Computed minimum optical phonon frequency and elastic constant C12 across crystals that contain titanium

Here we look at 10 crystals that contain titanium. Their minimum optical phonon frequency and elastic constant C12 were calculated in UPET with PET-MAD-S 1.6, and the table below shows the results.

| crystal | structure | min. optical phonon at Γ (cm⁻¹) | C12 (GPa) |
|---|---|---|---|
| CsTiTlCl6 | P3m1 | 28 | 11.4 |
| Rb4TiPtF12 | P-3m1 | 52 | 20.1 |
| Ti3S4 | P6_3/m | 108 | 43.2 |
| TiAl2Rh | P-6m2 | 121 | 82.9 |
| TiTlCuN2 | P-4m2 | 66 | 93.7 |
| TiSiO4 | F-43m | -35 | 100.8 |
| TiCu4Pt | F-43m | 86 | 111.2 |
| TiInAgPd | F-43m | 128 | 117.2 |
| TiNbN2 | R3m | 123 | 175.8 |
| HfTi2CN2 | I4/mmm | 162 | 201.2 |

As for the minimum optical phonon frequency, the two ends of the range are marked by HfTi2CN2 with 162 cm⁻¹ and by TiSiO4 with -35 cm⁻¹. If you plot the minimum optical phonon frequency against the elastic constant C12, most points follow a rising trend, so a higher elastic constant C12 usually means a higher minimum optical phonon frequency. Not every pair follows the trend. Compare TiSiO4 and Ti3S4: the elastic constant C12 is 100.8 GPa for TiSiO4 and 43.2 GPa for Ti3S4, while the minimum optical phonon frequency is -35 cm⁻¹ and 108 cm⁻¹, so here the minimum optical phonon frequency is lower for the crystal whose elastic constant C12 is higher. You will find one more exception when you look at TiCu4Pt and TiAl2Rh: the elastic constant C12 of TiCu4Pt is higher, 111.2 GPa against 82.9 GPa, while its minimum optical phonon frequency is still lower, 86 cm⁻¹ compared with 121 cm⁻¹. When you look through the phonon frequencies in the table, keep in mind that a negative value stands for an imaginary frequency, so any such value shows that the structure is not stable in this form.